Point defects in crystals that contain titanium and their outward shift of the neighbours, defect formation energy and maximum shift of a host atom

All entries are calculated values: the outward shift of the neighbours, defect formation energy and maximum shift of a host atom of 12 point defects in crystals that contain titanium, computed with MACE-MPA-0 using MACE 0.3.16.

| crystal | crystal structure | defect | mean outward shift of neighbours (Å) | defect formation energy (eV) | max. shift of a host atom (Å) |
|---|---|---|---|---|---|
| BaSrTi2O6 | I4mm | O vacancy (5-fold site), cell of 29 atoms | 0.1 | 5.186 | 0.19 |
| Sr2TiSnO6 | C2/m | O vacancy (5-fold site), cell of 29 atoms | -0.1 | 4.243 | 0.38 |
| TiSi4C5 | Cm | C-on-Si antisite (site 4 of 4), cell of 30 atoms | -0.3 | 3.874 | 0.29 |
| ZrTi3O8 | P2/m | O vacancy (site 2 of 4), cell of 47 atoms | 0.3 | 3.799 | 0.30 |
| HfTi2N3 | P-3m1 | Hf vacancy, cell of 23 atoms | 0.1 | 3.050 | 0.11 |
| Ti4Co7Ge6 | Im-3m | Ti vacancy, cell of 33 atoms | 0.0 | 2.715 | 0.13 |
| TiNbN2 | P-6m2 | N vacancy, cell of 35 atoms | 0.0 | 2.187 | 0.14 |
| Ti2NbAl5 | Pmm2 | Al vacancy (site 5 of 5), −3% biaxial strain in the (100) plane, cell of 31 atoms | 0.0 | 2.053 | 0.08 |
| Ti3Co3SiGe2 | P-6 | Co vacancy, cell of 26 atoms | -0.1 | 1.607 | 0.23 |
| TiSi | Cmmm | Ti-on-Si antisite, cell of 32 atoms | 0.0 | 1.475 | 0.15 |
| TiAl6W | C2/m | W-on-Al antisite (next to 8 Al, 1 Ti and 3 W), cell of 24 atoms | 0.0 | 1.367 | 0.07 |
| ZrTiNbN3 | Imm2 | Zr-on-Ti antisite, cell of 30 atoms | 0.1 | -0.007 | 0.09 |

A higher defect formation energy is, for most entries, accompanied by a larger maximum shift of a host atom. One exception concerns the Hf vacancy in HfTi2N3 and the Co vacancy in Ti3Co3SiGe2. The defect formation energy is higher for the Hf vacancy in HfTi2N3 (3.050 eV) than for the Co vacancy in Ti3Co3SiGe2 (1.607 eV), whereas the maximum shift of a host atom is smaller for the Hf vacancy in HfTi2N3 (0.11 Å) than for the Co vacancy in Ti3Co3SiGe2 (0.23 Å). The O vacancy in Sr2TiSnO6 and the W-on-Al antisite in TiAl6W mark the two ends of the maximum shift of a host atom range, at 0.38 Å and 0.07 Å respectively. Averaged over the 3 crystals that contain oxygen, the maximum shift of a host atom is 0.29 Å. For the remaining crystals the mean is 0.14 Å. The pure elements serve as the reference for the exchanged atoms, and all defects are neutral.